**Mean nearest-neighbour distance and longitudinal speed of sound of crystals that contain cadmium from calculation**

In a series of UPET calculations with PET-OMAD-S, the mean nearest-neighbour distance and longitudinal speed of sound were determined for 18 crystals that contain cadmium, and the table summarizes the outcome.

| crystal | structure | mean nearest-neighbour distance (Å) | longitudinal speed of sound (km/s) |
|---|---|---|---|
| Na6CdI8 | Fm-3m | 3.10 | 2.5 |
| Cs2CdPbBr6 | P4/mmm | 3.00 | 2.7 |
| CdSnPbSe3 | P3m1 | 2.91 | 3.4 |
| Hf2CdAg | P4mm | 2.95 | 3.6 |
| ZnCd3TeSe3 | R3m | 2.55 | 3.6 |
| ZnCd4Se5 | Cm | 2.56 | 3.7 |
| CdPtTeSe | P4/mmm | 2.78 | 3.7 |
| BeCd2TeSe2 | P3m1 | 2.46 | 3.8 |
| K6ZnCdH10 | I-42m | 2.16 | 3.8 |
| MgCd2TeS2 | P3m1 | 2.56 | 3.9 |
| Zn2Cd2TeSeS2 | Fmm2 | 2.45 | 4.0 |
| Li2ZnCdAs2 | P-4m2 | 2.60 | 4.4 |
| CdZnS2 | P3m1 | 2.37 | 4.6 |
| MgZnCd2S4 | P3m1 | 2.42 | 4.6 |
| MgAlIn3CdS8 | R3m | 2.48 | 5.0 |
| CdSnO3 | R-3 | 2.09 | 5.2 |
| Cd4Si2GeSnN8 | P1 | 1.91 | 6.2 |
| MgCdO2 | P4/mmm | 2.26 | 6.3 |

At the upper end of the longitudinal speed of sound values stands MgCdO2 with 6.3 km/s, and at the lower end stands Na6CdI8 with 2.5 km/s. As a rule, though not without exceptions, the crystals with a higher longitudinal speed of sound are those with a smaller mean nearest-neighbour distance. One pair that departs from this trend is MgAlIn3CdS8 and K6ZnCdH10. Although the longitudinal speed of sound of MgAlIn3CdS8 is higher (5.0 km/s compared with 3.8 km/s), its mean nearest-neighbour distance of 2.48 Å is larger than the 2.16 Å found for K6ZnCdH10. A second departure from this tendency appears for Li2ZnCdAs2 and BeCd2TeSe2: although Li2ZnCdAs2 has the higher longitudinal speed of sound (4.4 km/s against 3.8 km/s), its mean nearest-neighbour distance of 2.60 Å is larger than the 2.46 Å found for BeCd2TeSe2. Averaged over the 4 crystals that contain magnesium, the longitudinal speed of sound comes to 5.0 km/s, compared with 3.9 km/s for the others.

It should be kept in mind that such calculations cannot tell whether each of these crystals can be made, and several are known only on paper.